In this table, 8 sheets that contain sulfur appear with their layer spacing, work function and density of states near the Fermi level. None of the numbers were measured. All were calculated with rev-vdW-DF2 in VASP 6.6.1.

| crystal | form | layer spacing (Å) | work function (eV) | DOS within 0.2 eV of the Fermi level (states/eV per atom) |
|---|---|---|---|---|
| Nb2PdS6 | 2 layers | 5.85 | 5.765 | 0.17 |
| VS2 | 2 layers | 5.96 | 6.183 | 0.49 |
| CoMoSe2S2 | 2 layers | 6.02 | 5.054 | 0.75 |
| TaS2 | parallel, S over Ta | 6.05 | 5.288 | 0.52 |
| NbS2 | turned 180°, S over Nb | 6.11 | 6.293 | 0.91 |
| MnCrP2S6 | 2 layers | 6.28 | 4.679 | 0.22 |
| Hf3Te2Se2S2 | 2 layers | 6.46 | 5.098 | 0.17 |
| HfTaTe2S2 | 3 layers | 6.50 | 4.794 | 0.51 |

In this table, density of states near the Fermi level and work function show no clear relation.